### The formation energy and mean nearest-neighbour distance of crystals of space group I4/m

The following table gathers 8 crystals of space group I4/m. For each of them, the formation energy and mean nearest-neighbour distance were obtained by calculation with LDA in SIESTA 5.4.2.

| crystal | formation energy (eV/atom) | mean nearest-neighbour distance (Å) |
|---|---|---|
| Ag4Rh | 0.17 | 2.78 |
| NiAg4 | 0.16 | 2.73 |
| ScCd4 | -0.16 | 2.90 |
| Mg5TeSe4 | -1.23 | 2.68 |
| Zr5CN4 | -2.16 | 2.27 |
| Ti5CN4 | -2.17 | 2.09 |
| Hf5CN4 | -2.19 | 2.23 |
| Ca2TaBiO6 | -2.88 | 2.09 |

- The highest formation energy in the table belongs to Ag4Rh (0.17 eV/atom), the lowest to Ca2TaBiO6 (-2.88 eV/atom).
- As a broad tendency, the crystals with the higher formation energy are also those with the larger mean nearest-neighbour distance, but the tendency admits exceptions.
- One departure from the rule is found in Ag4Rh, whose formation energy of 0.17 eV/atom is higher than the -0.16 eV/atom of ScCd4, while its mean nearest-neighbour distance of 2.78 Å is smaller than the 2.90 Å of ScCd4.
- Among the 3 crystals that contain carbon, the mean formation energy is -2.17 eV/atom. The remaining crystals have a mean of -0.79 eV/atom.
- Along the series Ti5CN4 -2.17 eV/atom, Zr5CN4 -2.16 eV/atom, Hf5CN4 -2.19 eV/atom, in which a single element moves down its group, the formation energy does not change monotonically.